Electron affinity and ionisation energy for a set of films that contain arsenic

This table holds the electron affinity and ionisation energy that I calculated for 11 films that contain arsenic. The calculations were done with PBE in GPAW. I took the crystal structures from a previous relaxation with LDA.

```
crystal               crystal structure                     film  electron affinity (eV)  ionisation energy (eV)
AlGaInAs3(11-20)                      –   8 Å, As at the surface                    3.86                    4.97
In3AsP2(110)                          –  12 Å, As at the surface                    3.85                    4.91
Ga3As2P(10-10)                        –   10 Å, P at the surface                    3.88                    5.18
Ga3AsP2(11-20)                     P3m1                    3.9 Å                    3.69                    5.44
GaIn2AsP2(010)                     Imm2                   12.2 Å                    3.90                    4.95
AlInAsP(11-20)                      R3m                   10.1 Å                    4.19                    5.07
Al2Ga2In2As5N(11-20)                  –    8 Å, N at the surface                    3.95                    4.97
TaAs(100)                        I4_1md                    3.4 Å                    4.78                    4.89
AlAs(10-10)                           –  14 Å, As at the surface                    3.70                    5.18
Ga2BiAs(11-20)                      R3m                   10.5 Å                    3.99                    4.33
Al4As3P(10-10)                        –   14 Å, P at the surface                    3.76                    5.35
```

I find the highest ionisation energy for Ga3AsP2(11-20) (5.44 eV) and the lowest for Ga2BiAs(11-20) (4.33 eV). Sorting by ionisation energy shows a tendency: the crystals with a higher ionisation energy mostly have a smaller electron affinity.

AlInAsP(11-20) and In3AsP2(110) are an exception. AlInAsP(11-20) has the higher ionisation energy (5.07 eV against 4.91 eV). Yet its electron affinity is larger, at 4.19 eV against 3.85 eV. Among the entries, 6 crystals contain phosphorus. Their mean ionisation energy comes to 5.15 eV, while the remaining crystals give 4.87 eV. With ionisation energies of 4.91 eV and 4.89 eV, In3AsP2(110) and TaAs(100) are nearly alike in this respect, but not in electron affinity, which is 3.85 eV and 4.78 eV.